Calculations with MACE-MPA-0 in MACE gave the Young's modulus, elastic constant C33 and elastic constant C12 of the 14 crystals that contain manganese shown below.

| crystal | structure | Young's modulus (GPa) | C33 (GPa) | C12 (GPa) |
|---|---|---|---|---|
| MnSnS3 | R3 | 56 | 61.67 | 42 |
| MnFeTe2 | P-3m1 | 76 | 70.65 | 23 |
| ScMnBC | P4mm | 129 | 303.84 | 128 |
| MnFe2Pt | P-6m2 | 135 | 247.14 | 139 |
| MnFe2NiGe2 | P3m1 | 141 | 229.36 | 107 |
| Zr5Mn5Si6 | P31m | 141 | 159.08 | 58 |
| MnFeMo2 | P4/mmm | 151 | 242.17 | 182 |
| MnCoSn2 | P6/mmm | 162 | 235.72 | 65 |
| VMnFe4 | P-6m2 | 186 | 226.57 | 75 |
| Mn6ZnAlC2 | P4/mmm | 225 | 278.79 | 98 |
| MnFeNiPt | P4/mmm | 233 | 312.62 | 112 |
| Mn2Co3Pt3 | P-4m2 | 243 | 293.26 | 172 |
| MnFe5Co4 | P4/mmm | 246 | 247.85 | 143 |
| MnFeB2 | I-4m2 | 481 | 513.59 | 178 |

Crystals with a higher Young's modulus tend to have a higher elastic constant C33 as well. VMnFe4 and ScMnBC depart from this. VMnFe4 has the higher Young's modulus (186 GPa against 129 GPa), yet its elastic constant C33 is lower (226.57 GPa against 303.84 GPa). Of all entries, MnFeB2 has the highest Young's modulus, at 481 GPa. MnSnS3 has the lowest, at 56 GPa.